A comparison of volume per atom and density in crystals of space group R-3m

The table gives calculated values of the volume per atom and density for 14 crystals of space group R-3m. The calculations were done in the unnamed code with r2SCAN. Unlike the other columns, the mean atomic mass was not calculated in the runs but simply worked out from the formula.

```json
[
  {"crystal": "Ag5Pt3", "volume per atom (Å³)": 16.29, "density (g/cm³)": 14.33, "mean atomic mass (u)": 141},
  {"crystal": "TaNb", "volume per atom (Å³)": 18.52, "density (g/cm³)": 12.27, "mean atomic mass (u)": 137},
  {"crystal": "ZrZn2AuPd4", "volume per atom (Å³)": 15.77, "density (g/cm³)": 11.12, "mean atomic mass (u)": 106},
  {"crystal": "AlW2C", "volume per atom (Å³)": 13.16, "density (g/cm³)": 12.82, "mean atomic mass (u)": 102},
  {"crystal": "Sn6As3P", "volume per atom (Å³)": 30.09, "density (g/cm³)": 5.34, "mean atomic mass (u)": 97},
  {"crystal": "Ge3Sn3As8", "volume per atom (Å³)": 24.55, "density (g/cm³)": 5.67, "mean atomic mass (u)": 84},
  {"crystal": "LaY4P5", "volume per atom (Å³)": 23.90, "density (g/cm³)": 4.51, "mean atomic mass (u)": 65},
  {"crystal": "Zr4HfS10", "volume per atom (Å³)": 19.61, "density (g/cm³)": 4.88, "mean atomic mass (u)": 58},
  {"crystal": "Nb4VC5", "volume per atom (Å³)": 10.80, "density (g/cm³)": 7.42, "mean atomic mass (u)": 48},
  {"crystal": "MnS", "volume per atom (Å³)": 17.26, "density (g/cm³)": 4.19, "mean atomic mass (u)": 43},
  {"crystal": "Y3Sc4N7", "volume per atom (Å³)": 12.77, "density (g/cm³)": 5.06, "mean atomic mass (u)": 39},
  {"crystal": "SnB3", "volume per atom (Å³)": 12.05, "density (g/cm³)": 5.21, "mean atomic mass (u)": 38},
  {"crystal": "Li5Cd2", "volume per atom (Å³)": 18.31, "density (g/cm³)": 3.36, "mean atomic mass (u)": 37},
  {"crystal": "CaZnO2", "volume per atom (Å³)": 11.57, "density (g/cm³)": 4.93, "mean atomic mass (u)": 34}
]
```

Crystals with a higher mean atomic mass mostly have a higher density as well, although this is a tendency and not a strict rule. LaY4P5 departs from this tendency: its mean atomic mass is higher than that of SnB3 (65 u against 38 u), yet its density is lower (4.51 g/cm³ against 5.21 g/cm³). It may seem surprising that LaY4P5 is less dense than SnB3 while having the heavier atoms. The explanation is the volume per atom, which is 23.90 Å³ for LaY4P5 and 12.05 Å³ for SnB3. Density is the mean atomic mass divided by this volume, and the larger volume outweighs the higher mass. The highest density is found for Ag5Pt3 and the lowest for Li5Cd2, with values of 14.33 g/cm³ and 3.36 g/cm³.